Ionisation energy, band gap and electron affinity of films with (10-10) faces: calculated values

For 17 films with (10-10) faces, the ionisation energy, band gap and electron affinity were calculated with PBE0@PBE using GPAW, and the values are given below. Prior to these calculations, all structures were relaxed with PBE.

```
crystal         crystal structure                     film  ionisation energy (eV)  band gap (eV)  electron affinity (eV)
NaSrP(10-10)                P-62m                   20.0 Å                    3.52           1.87                   1.644
SiGe(10-10)              wurtzite          6.8 Å, H-capped                    5.27           2.31                   2.953
Al4InN5(10-10)                  –  14 Å, In at the surface                    5.94           2.43                   3.509
GaAs(10-10)              wurtzite                    7.0 Å                    5.72           2.43                   3.285
CdTe(10-10)              wurtzite                   12.1 Å                    6.14           2.52                   3.616
Zn3Se2O(10-10)                  –   10 Å, O at the surface                    6.60           2.64                   3.963
GaP(10-10)               wurtzite                   13.5 Å                    6.01           2.75                   3.261
CdS(10-10)               wurtzite                   18.2 Å                    7.00           2.83                   4.172
ZnTe(10-10)              wurtzite                   15.1 Å                    6.09           2.98                   3.111
ZnO(10-10)               wurtzite                   11.4 Å                    7.77           3.21                   4.553
C(10-10)                 P6_3/mmc          8.7 Å, H-capped                    4.02           3.54                   0.477
Al5GaN6(10-10)               P31m                    4.7 Å                    6.66           3.84                   2.822
AlGa5N6(10-10)               P31m                    9.6 Å                    7.15           3.87                   3.287
ZnS(10-10)               wurtzite                   16.7 Å                    7.23           4.03                   3.203
AlN(10-10)                      –  14 Å, Al at the surface                    6.96           4.66                   2.293
SiC(10-10)                 P6_3mc          5.4 Å, H-capped                    6.09           4.88                   1.212
BN(10-10)                wurtzite                   13.3 Å                    7.69           6.04                   1.646
```

Of all entries, BN(10-10) has the largest band gap, at 6.04 eV, while NaSrP(10-10) has the smallest, at 1.87 eV. Where the band gap is larger, the ionisation energy is mostly higher too. Against the trend, a larger band gap is found for C(10-10) than for CdTe(10-10) (3.54 eV and 2.52 eV), whereas the ionisation energy of C(10-10) is lower: 4.02 eV, compared with 6.14 eV.